GPAW calculations at the PBE level supplied the Fermi velocity and mean nearest-neighbour distance of the 12 crystals of space group R-3m collected here. The mean atomic mass is not a calculated result. It follows directly from the chemical formula.

\begin{tabular}{lrrr}
\hline
crystal & mean Fermi velocity (×10⁵ m/s) & mean atomic mass (u) & mean nearest-neighbour distance (Å) \\
\hline
KTiS2 & 1.96 & 37.8 & 2.6642 \\
TiVGe2 & 2.47 & 61.0 & 2.5356 \\
CoRh & 3.47 & 80.9 & 2.6159 \\
HgPtO2 & 3.58 & 106.9 & 2.0217 \\
RuRe & 5.50 & 143.6 & 2.7271 \\
CaZrP2 & 5.62 & 48.3 & 2.7232 \\
CaZrSb2 & 5.80 & 93.7 & 2.9997 \\
IrMo & 6.19 & 144.1 & 2.7562 \\
In2TeS & 6.86 & 97.3 & 2.9412 \\
CuPt & 7.32 & 129.3 & 2.6751 \\
GaAuTe2 & 8.26 & 130.5 & 2.9161 \\
InBi & 10.67 & 161.9 & 3.4743 \\
\hline
\end{tabular}

HgPtO2 has the smallest mean nearest-neighbour distance in the set, 2.0217 Å, while that of InBi is the largest, at 3.4743 Å. Sorting the table by Fermi velocity reveals a broad trend: crystals with a higher Fermi velocity mostly have a larger mean nearest-neighbour distance too. One pair that goes against it is HgPtO2 and KTiS2. Although HgPtO2 has the higher Fermi velocity, 3.58 ×10⁵ m/s compared with 1.96 ×10⁵ m/s, its mean nearest-neighbour distance of 2.0217 Å is smaller than the 2.6642 Å of KTiS2. The same holds for CuPt compared with CaZrSb2. Although CuPt has a higher Fermi velocity (7.32 ×10⁵ m/s versus 5.80 ×10⁵ m/s), its mean nearest-neighbour distance of 2.6751 Å is smaller than the value of 2.9997 Å for CaZrSb2.